### Crystals that contain gallium: mean nearest-neighbour distance and basal-plane lattice thermal conductivity at 300 K

Values of mean nearest-neighbour distance and basal-plane lattice thermal conductivity at 300 K for 9 crystals that contain gallium are given below. They were computed with UPET 0.3.1 using PET-OMAD-S.

| crystal | mean nearest-neighbour distance (Å) | basal-plane lattice thermal conductivity at 300 K (W/(m K)) |
|---|---|---|
| AlGa2In2Sb5 (R3m) | 2.686 | 10 |
| AgGaS2 (I-42d) | 2.342 | 2 |
| Ga3Fe (P4_2/mnm) | 2.346 | 4 |
| AlGa3InSb5 (R3m) | 2.666 | 13 |
| GaF3 (R-3c) | 1.899 | 7 |
| Ga2O3 (P6_3/mmc) | 1.948 | 6 |
| Ga4Sb3As (P3m1) | 2.571 | 16 |
| Ga2InN3 (I-4m2) | 1.992 | 88 |
| GaAgTe2 (I-42d) | 2.666 | 2 |

In this table, mean nearest-neighbour distance does not follow basal-plane lattice thermal conductivity at 300 K in any clear way. For the 3 entries that contain indium, the mean basal-plane lattice thermal conductivity at 300 K is 37 W/(m K). It is 6 W/(m K) for all other entries.